Results for crystals of two elements: volume per atom and formation energy

This table covers 20 crystals of two elements. For each it gives volume per atom and formation energy, as calculated with MACE-MPA-0 using MACE.

<table>
<tr><th>crystal</th><th>structure</th><th>volume per atom (Å³)</th><th>formation energy (eV/atom)</th></tr>
<tr><td>La2O3</td><td>Pnma</td><td>16.02</td><td>-3.523</td></tr>
<tr><td>Ta2S5</td><td>Pmm2</td><td>22.62</td><td>-0.595</td></tr>
<tr><td>NbC</td><td>P6_3/mmc</td><td>13.22</td><td>-0.416</td></tr>
<tr><td>LaC2</td><td>I4/mmm</td><td>17.16</td><td>-0.265</td></tr>
<tr><td>AlNi5</td><td>C2/m</td><td>11.18</td><td>-0.255</td></tr>
<tr><td>Fe3Si</td><td>P6_3/mmc</td><td>11.13</td><td>-0.248</td></tr>
<tr><td>V7Pt</td><td>Im-3m</td><td>13.57</td><td>-0.198</td></tr>
<tr><td>ZnTe</td><td>Cmcm</td><td>24.18</td><td>-0.187</td></tr>
<tr><td>TaGe2</td><td>Pnma</td><td>16.90</td><td>-0.170</td></tr>
<tr><td>In4Au</td><td>Ccce</td><td>25.67</td><td>-0.123</td></tr>
<tr><td>In3Ag2</td><td>P-3m1</td><td>23.75</td><td>-0.002</td></tr>
<tr><td>Si3Ge13</td><td>Cm</td><td>22.88</td><td>0.006</td></tr>
<tr><td>NiPd</td><td>P4mm</td><td>13.26</td><td>0.015</td></tr>
<tr><td>Fe3Ni2</td><td>R-3m</td><td>11.68</td><td>0.034</td></tr>
<tr><td>Fe2Ni</td><td>CdI2 type</td><td>11.65</td><td>0.061</td></tr>
<tr><td>Au2S3</td><td>Fdd2</td><td>22.34</td><td>0.069</td></tr>
<tr><td>Co3Ru</td><td>P-6m2</td><td>11.80</td><td>0.125</td></tr>
<tr><td>Si5Pb3</td><td>R3m</td><td>27.88</td><td>0.356</td></tr>
<tr><td>Li2Ta</td><td>Cmmm</td><td>17.16</td><td>0.397</td></tr>
<tr><td>SnC7</td><td>Cm</td><td>10.71</td><td>0.609</td></tr>
</table>

In this table, the formation energy does not clearly track the volume per atom. SnC7 has the highest formation energy in the table, 0.609 eV/atom. La2O3 has the lowest formation energy, -3.523 eV/atom.